For 15 crystals that contain zirconium, the volume per atom and Young's modulus were calculated with UPET at the PET-MAD-S 1.6 level. The results are given in the table.

```
crystal             volume per atom (Å³)  Young's modulus (GPa)
Zr2PtSnS8 (C2/m)                  22.988                   64.5
Zr2HfMoF12 (R-3m)                 17.962                   81.2
Zr4Se3S5 (P1)                     22.172                   91.6
Zr2NbSiN2 (Cm)                    15.373                  118.3
ZrTiPd2Sn2 (P-4m2)                20.534                  142.4
ZrHf2PC (R3m)                     17.330                  204.8
ZrAlPd (Imma)                     16.919                  210.0
ZrHf5Ga2N2 (Cm)                   16.443                  212.3
ZrTiSi2 (Pmn2_1)                  16.267                  222.0
ZrTi2VSi8 (Amm2)                  14.415                  234.1
ZrTa2Mo3C6 (P2/m)                 10.983                  248.1
ZrTiCS (R3m)                      14.141                  266.8
Zr3InN4 (Pm-3m)                   12.331                  293.3
ZrTiNb4Si12 (P2)                  14.693                  302.9
ZrTiC2 (I4_1/amd)                 11.762                  389.8
```

Among the crystals listed, the volume per atom is largest for Zr2PtSnS8, at 22.988 Å³, and smallest for ZrTa2Mo3C6, at 10.983 Å³. A higher Young's modulus is, in most cases, accompanied by a smaller volume per atom. A departure from this tendency is seen for ZrAlPd and Zr2NbSiN2. Although the Young's modulus of ZrAlPd (210.0 GPa) is higher than that of Zr2NbSiN2 (118.3 GPa), its volume per atom is larger, at 16.919 Å³ against 15.373 Å³. When the crystals are divided according to whether they contain sulfur, mean volumes per atom of 19.767 Å³ (for the 3 that do) and 15.418 Å³ (for the others) are found.